# Results for sodium-doped crystals: change in volume per atom and distance to the site's neighbours

Below are change in volume per atom and distance to the site's neighbours of 6 sodium-doped crystals. All values come from PBEsol calculations run in the unnamed code.

```
crystal      crystal structure                      defect  change in volume (%)  mean distance to neighbours (Å)
ZrHfV4                   F-43m  Na-doped, cell of 24 atoms                   2.9                            3.188
Ba3SrRu4O12                 Pm  Na-doped, cell of 40 atoms                  -1.5                            2.791
BaMoO4                  I4_1/a  Na-doped, cell of 24 atoms                  -2.7                            2.687
GaAs               zinc blende  Na-doped, cell of 32 atoms                   1.9                            2.678
CoSi2                 fluorite  Na-doped, cell of 24 atoms                   2.8                            2.442
Cu2O                     Pn-3m  Na-doped, cell of 24 atoms                   2.6                            2.111
```

Across these entries the change in volume per atom and the distance to the site's neighbours vary without a clear pattern between them. Of all entries, Na-doped ZrHfV4 has the largest distance to the site's neighbours at 3.188 Å, while Na-doped Cu2O has the smallest at 2.111 Å.